### Band gap and density across crystals of space group P6_3mc

What follows is a table of 18 crystals of space group P6_3mc. The band gap and density in it were calculated at the rev-vdW-DF2 level with VASP 6.6.1. The mean atomic mass column needs no calculation at all, since the formula fixes it.

| crystal | mean atomic mass (u) | band gap (eV) | density (g/cm³) |
|---|---|---|---|
| SnTe2 | 124.64 | 0.0 | 6.6 |
| MoS2 | 53.36 | 0.0 | 5.1 |
| PbTe | 167.40 | 0.0 | 7.5 |
| SnS | 75.38 | 0.0 | 4.8 |
| PbI2 | 153.67 | 2.1 | 6.0 |
| MoN | 54.98 | 0.0 | 9.1 |
| TiS2 | 37.33 | 0.0 | 3.2 |
| MoPI | 84.61 | 0.0 | 6.8 |
| AlSe | 52.98 | 1.1 | 3.5 |
| HfTeSe | 128.35 | 0.0 | 7.7 |
| HfSiC2 | 57.65 | 1.0 | 7.3 |
| VS2 | 38.35 | 0.0 | 3.8 |
| HgPbSeS | 129.71 | 0.6 | 7.4 |
| NbSiC2 | 36.25 | 0.0 | 4.9 |
| PtTeSe | 133.88 | 0.0 | 9.6 |
| TiTe2 | 101.02 | 0.0 | 6.2 |
| TiSe2 | 68.60 | 0.0 | 5.2 |
| PbS2 | 90.44 | 0.0 | 6.3 |

On the whole, density and mean atomic mass rise together here. Where the density is higher, the mean atomic mass is usually higher as well. For MoN and PbI2, the density is 9.1 g/cm³ and 6.0 g/cm³, and the mean atomic mass is 54.98 u and 153.67 u. Here the crystal with the higher density has the lower mean atomic mass, against the tendency.

Compared with MoN, the crystal PbI2 has heavier atoms but also more volume per atom, 42.5 Å³ against 10.0 Å³. Since density is mean atomic mass over volume per atom, the larger volume makes PbI2 the less dense one. The 5 crystals that contain tellurium have a mean density of 7.5 g/cm³, and the rest have a mean of 5.6 g/cm³.